## Table of mean nearest-neighbour distance and minimum direct gap for sheets that contain cadmium

The table below lists the mean nearest-neighbour distance and minimum direct gap of 13 sheets that contain cadmium, as calculated with PBEsol in GPAW 26.7.0.

```
crystal      mean nearest-neighbour distance (Å)  minimum direct gap (eV)
CdSnBi4Te8                                 2.993                      0.4
CdGeCl6                                    2.350                      2.7
CdSnAs2S6                                  2.303                      1.4
CdSnP2S6                                   2.189                      2.1
CdGe5O6                                    1.978                      1.3
CdMoTeO6                                   1.859                      3.3
Cd2Sn2P2IBr                                2.721                      1.0
CdPb5O6                                    2.239                      2.3
CdSe                                       2.730                      1.6
In2Cd2O5                                   2.224                      1.0
CdSnBi2S6                                  2.553                      1.1
CdIBr                                      2.850                      2.6
CdGeI4                                     2.976                      2.4
```

The values did not reveal any clear connection between the minimum direct gap and the mean nearest-neighbour distance.